# Calculated shear modulus and Poisson's ratio of crystals that contain tellurium

This section turns to 8 crystals that contain tellurium, whose shear modulus and Poisson's ratio were computed with PET-OMat-S as implemented in UPET 0.3.1 and are listed in the table that follows.

| crystal | structure | shear modulus (GPa) | Poisson's ratio |
|---|---|---|---|
| Ba2Sr2TeSe3 | P4/mmm | 22 | 0.244 |
| ZnGaInTe4 | I-4 | 16 | 0.251 |
| SmBiTe | P4/nmm | 27 | 0.267 |
| Ru3Te5Se | Cm | 45 | 0.286 |
| Hg3TeSeS | Imm2 | 14 | 0.343 |
| GaAuTe2 | R3m | 12 | 0.369 |
| NaSbTe2 | P4/mmm | 11 | 0.374 |
| Mg2Cu4Te3S3 | P3m1 | 10 | 0.413 |

The Poisson's ratio and the shear modulus tend to run in opposite directions here: a higher Poisson's ratio usually goes together with a lower shear modulus. An exception can be seen in Ru3Te5Se compared with Ba2Sr2TeSe3, since Ru3Te5Se has a higher Poisson's ratio (0.286 as opposed to 0.244) but a higher shear modulus (45 GPa as opposed to 22 GPa). The highest Poisson's ratio in the table is found for Mg2Cu4Te3S3, namely 0.413, and the lowest for Ba2Sr2TeSe3, namely 0.244.